### Crystals of space group Cm: volume per atom and formation energy

The volume per atom and formation energy of 14 crystals of space group Cm were calculated with PBEsol in GPAW and are tabulated below. The mean atomic mass follows directly from the composition and is not a result of the calculations.

```
crystal       mean atomic mass (u)  volume per atom (Å³)  formation energy (eV/atom)
Ta2MoSi5Ge                    74.5                14.328                      -0.480
Si3Sn2Pb3                    117.9                30.449                       0.332
MgIn2Sb                       93.9                25.189                      -0.068
Si3Ge3PbC                     65.2                19.848                       0.260
Co2WGeO7                      44.2                12.398                      -1.398
Al3AsP2                       36.3                21.301                      -0.525
Ta5Nb5Ge6                    112.8                16.377                      -0.500
Cu2HgGeTeS3                   78.0                21.535                      -0.262
AlIn2TlSbAs3                 100.9                28.540                      -0.119
Ge3C                          57.5                17.025                       0.517
Si2Ge3Pb                      80.2                24.253                       0.173
Nb3AsP2                       69.3                16.061                      -0.989
In8SeS7                       76.4                23.263                      -0.540
Ge2BiSbTe4Se                 118.4                29.700                      -0.110
```

The mean atomic mass broadly follows the volume per atom: crystals whose volume per atom is larger mostly have a higher mean atomic mass. Al3AsP2 departs from this: its volume per atom is larger than that of Ta2MoSi5Ge (21.301 Å³ against 14.328 Å³), yet its mean atomic mass is lower (36.3 u against 74.5 u). The volume per atom of Ta5Nb5Ge6 (16.377 Å³) is close to that of Nb3AsP2 (16.061 Å³), while the mean atomic mass is 112.8 u and 69.3 u respectively.